Below, 7 crystals that contain lead with their formation energy, effective electron mass, minimum direct gap and effective hole mass, each value calculated at the SCAN level in GPAW.

| crystal | formation energy (eV/atom) | electron mass (mₑ) | minimum direct gap (eV) | hole mass (mₑ) |
|---|---|---|---|---|
| MgPb2SeS2 (I4/mmm) | −0.87 | 0.28 | 1.471 | 0.40 |
| CsPbCl3 (cubic perovskite) | −1.74 | 0.27 | 2.264 | 0.20 |
| KPbCl3 (cubic perovskite) | −1.61 | 0.27 | 2.257 | 0.19 |
| CsPbBr3 (cubic perovskite) | −1.55 | 0.21 | 1.868 | 0.16 |
| KPbBr3 (cubic perovskite) | −1.41 | 0.21 | 1.843 | 0.16 |
| CsPbI3 (cubic perovskite) | −1.26 | 0.17 | 1.512 | 0.14 |
| PbSe (rock salt) | −0.57 | 0.14 | 0.541 | 0.12 |

There is no pair of crystals here where formation energy and minimum direct gap rise together. For the 3 entries that contain caesium, the average formation energy comes to −1.52 eV/atom, and for the remainder to −1.11 eV/atom.